What this table holds is the electron affinity and ionisation energy of 9 films with (11-20) faces. None of it is measured: every value comes from optB88-vdW calculations run in VASP 6.6.1. The starting point is a set of structures relaxed with PBE, a different method from the one behind these results.

| crystal | crystal structure | film | electron affinity (eV) | ionisation energy (eV) |
|---|---|---|---|---|
| SrCaAl4Si4(11-20) | – | 8 Å, Sr at the surface | 3.3 | 3.70 |
| BaHfBiSb(11-20) | R3m | 8.8 Å | 3.6 | 3.72 |
| CaAl2Si2(11-20) | – | 8 Å, Ca at the surface | 3.7 | 4.15 |
| CaMgAl4Si4(11-20) | – | 8 Å, Mg at the surface | 4.4 | 4.52 |
| SnPbSeS(11-20) | R3m | 6.4 Å | 4.2 | 4.65 |
| SnPbTe3(11-20) | R3m | 4.3 Å | 4.9 | 5.04 |
| GeSnTeSe(11-20) | R3m | 4.2 Å | 4.1 | 5.10 |
| Si5Ge(11-20) | P3m1 | 3.9 Å, H-capped | 3.1 | 5.32 |
| Al2In2SbP3(11-20) | – | 8 Å, Sb at the surface | 4.0 | 5.35 |

Of all the crystals here, the ionisation energy is highest for Al2In2SbP3(11-20) (5.35 eV) and lowest for SrCaAl4Si4(11-20) (3.70 eV). As far as this table goes, the ionisation energy and the electron affinity have no clear connection. With ionisation energies of 5.32 eV and 5.35 eV, Si5Ge(11-20) and Al2In2SbP3(11-20) are practically level, while their electron affinities, 3.1 eV and 4.0 eV, differ clearly. Of the crystals here, 3 contain calcium. Their mean ionisation energy is 4.12 eV, against 4.86 eV for the others.